## Crystals of space group P4/mmm that contain germanium and their lattice parameter a and formation energy

The table lists the lattice parameter a and formation energy of 10 crystals of space group P4/mmm that contain germanium, calculated with LDA in SIESTA 5.4.2.

| crystal | a (Å) | formation energy (eV/atom) |
|---|---|---|
| WGeO4 | 3.412 | −1.9057 |
| TaNbGe2 | 3.659 | −0.0369 |
| HfTaGe2 | 3.707 | −0.3095 |
| Ge2SeS | 3.874 | −0.3326 |
| Pt4SiGe | 3.900 | −0.4952 |
| Ru4SiGe | 3.949 | 0.1724 |
| Ge2SnSe3 | 4.044 | −0.3245 |
| Ba2HfGeO6 | 4.057 | −3.2200 |
| GeSnSe2 | 4.086 | −0.3407 |
| GeSnTe2 | 4.313 | −0.1682 |

GeSnTe2 shows the largest lattice parameter a, 4.313 Å. At the other end, WGeO4 has the smallest lattice parameter a, 3.412 Å. For these crystals, knowing the lattice parameter a says little about the formation energy. Separating the 3 crystals that contain tin from the rest gives mean lattice parameter a values of 4.148 Å and 3.794 Å, respectively.